**Crystals that contain lithium: elastic constant C12 and Young's modulus**

The table below lists the elastic constant C12 and Young's modulus of 6 crystals that contain lithium, all calculated with vdW-DF in SIESTA.

| crystal | structure | C12 (GPa) | Young's modulus (GPa) |
|---|---|---|---|
| LiIn2Ir | Heusler | 80.5 | 82.7 |
| LiLaAg | P-6m2 | 33.7 | 35.5 |
| LiMg | CsCl type | 20.2 | 44.0 |
| LiTaO3 | R3c | 54.9 | 185.1 |
| LiAg | CsCl type | 41.0 | 50.9 |
| Li2TaNbO6 | R-3 | 46.0 | 229.8 |

The Young's modulus ranges from 35.5 GPa for LiLaAg up to 229.8 GPa for Li2TaNbO6. There is a tendency here: the higher the elastic constant C12, the higher the Young's modulus. It does not hold for every pair. Compare LiIn2Ir with Li2TaNbO6. Although LiIn2Ir has the higher elastic constant C12 of the two (80.5 GPa and 46.0 GPa), its Young's modulus of 82.7 GPa is lower than the 229.8 GPa of Li2TaNbO6.